Results for crystals of two elements: density and volume per atom

For 12 crystals of two elements, the density and volume per atom were calculated with PBE+D3 using ABINIT 10.8.3. The results are tabulated below. The mean atomic mass in the table was not calculated in these runs. It follows from the formula.

```
crystal            density (g/cm³)  volume per atom (Å³)  mean atomic mass (u)
PtSn (NiAs type)              12.9                 20.16                   157
AgAu (P4/mmm)                 14.8                 17.05                   152
PdPt (R-3m)                   16.9                 14.85                   151
TiAu (WC type)                12.4                 16.33                   122
PbO (P4/nmm)                   8.8                 20.97                   112
SnSe2 (CdI2 type)              5.7                 26.74                    92
TiRh (P4/mmm)                  8.7                 14.43                    75
SnO (P4/nmm)                   6.2                 17.99                    67
TiAs (NiAs type)               5.9                 17.27                    61
SnO2 (P4_2/mnm)                6.7                 12.38                    50
ZnO (wurtzite)                 5.6                 12.15                    41
MgB2 (P6/mmm)                  2.7                  9.37                    15
```

The highest density in the table was found for PdPt, at 16.9 g/cm³. The lowest density was that of MgB2, at 2.7 g/cm³. Crystals with a higher density mostly had a higher mean atomic mass as well.

One case ran the other way: SnO2, with the higher density (6.7 g/cm³ against 5.7 g/cm³ for SnSe2), had a mean atomic mass of 50 u, lower than the 92 u of SnSe2. Why SnSe2 was less dense than SnO2 despite heavier atoms: each atom took up more room (26.74 Å³ against 12.38 Å³). With density equal to mean atomic mass over volume per atom, this was the full explanation.